Here are 6 crystals of space group P-3m1 that contain aluminium with their density of states near the Fermi level, elastic constant C12, density and Young's modulus. These values come from PBEsol calculations run in GPAW 26.7.0.

```
crystal	DOS within 0.2 eV of the Fermi level (states/eV per atom)	C12 (GPa)	density (g/cm³)	Young's modulus (GPa)
TiAlWC	0.337	55.96	8.46	298
AlCu2Ru	0.813	160.00	8.27	192
AlCu2Pt	0.419	132.72	10.86	179
AlCu2Ag	0.275	107.28	7.88	118
Al3Cu	0.329	68.96	4.05	97
Li5Al4	0.145	17.38	1.65	92
```

In this set, AlCu2Ru has the highest elastic constant C12, 160.00 GPa, and Li5Al4 the lowest, 17.38 GPa. There is a general tendency for the density of states near the Fermi level to be higher when the elastic constant C12 is higher, but it is a tendency, not a strict rule. For AlCu2Ag and TiAlWC, the elastic constant C12 is 107.28 GPa and 55.96 GPa, and the density of states near the Fermi level is 0.275 states/eV per atom and 0.337 states/eV per atom. Here the crystal with the higher elastic constant C12 has the lower density of states near the Fermi level, against the tendency.